## Calculated density and mean nearest-neighbour distance of crystals that contain titanium

For 10 crystals that contain titanium, the density and mean nearest-neighbour distance are given in the following table. The values were obtained from calculations with CHGNet 0.3.0 in the chgnet package. The column of mean atomic mass was not produced by the calculations. It is simply worked out from the formula.

```json
[
  {"crystal": "Ti4H5", "structure": "P-42m", "mean atomic mass (u)": 21.83, "density (g/cm³)": 3.996, "mean nearest-neighbour distance (Å)": 1.88},
  {"crystal": "Ti3VO8", "structure": "P6_3mc", "mean atomic mass (u)": 26.88, "density (g/cm³)": 3.875, "mean nearest-neighbour distance (Å)": 1.96},
  {"crystal": "Ti2N", "structure": "I4_1/amd", "mean atomic mass (u)": 36.58, "density (g/cm³)": 4.868, "mean nearest-neighbour distance (Å)": 2.06},
  {"crystal": "Hf2TiVN4", "structure": "P4mm", "mean atomic mass (u)": 63.98, "density (g/cm³)": 10.025, "mean nearest-neighbour distance (Å)": 2.09},
  {"crystal": "HfTiO4", "structure": "P4/mmm", "mean atomic mass (u)": 48.39, "density (g/cm³)": 7.892, "mean nearest-neighbour distance (Å)": 2.14},
  {"crystal": "SrTi2PbO6", "structure": "P4/mmm", "mean atomic mass (u)": 48.65, "density (g/cm³)": 6.513, "mean nearest-neighbour distance (Å)": 2.14},
  {"crystal": "Ti2VWSi8", "structure": "C222", "mean atomic mass (u)": 46.27, "density (g/cm³)": 5.666, "mean nearest-neighbour distance (Å)": 2.53},
  {"crystal": "TiCo3", "structure": "I4/mmm", "mean atomic mass (u)": 56.17, "density (g/cm³)": 8.007, "mean nearest-neighbour distance (Å)": 2.54},
  {"crystal": "TiNbGe4", "structure": "F222", "mean atomic mass (u)": 71.88, "density (g/cm³)": 7.286, "mean nearest-neighbour distance (Å)": 2.68},
  {"crystal": "Ti9Nb", "structure": "P-6m2", "mean atomic mass (u)": 52.37, "density (g/cm³)": 4.958, "mean nearest-neighbour distance (Å)": 2.89}
]
```

The smallest mean nearest-neighbour distance in this set, 1.88 Å, belongs to Ti4H5, and the largest mean nearest-neighbour distance, 2.89 Å, belongs to Ti9Nb. As a rule, crystals with a larger mean nearest-neighbour distance are seen to have a higher mean atomic mass as well, although there are exceptions. An exception to this tendency is formed by Ti2VWSi8 and Hf2TiVN4. The mean nearest-neighbour distance of Ti2VWSi8 is larger (2.53 Å against 2.09 Å), yet its mean atomic mass (46.27 u) is lower than that of Hf2TiVN4 (63.98 u). Ti2N and Hf2TiVN4 have nearly the same mean nearest-neighbour distance, 2.06 Å and 2.09 Å, but clearly different values of mean atomic mass: 36.58 u for Ti2N and 63.98 u for Hf2TiVN4.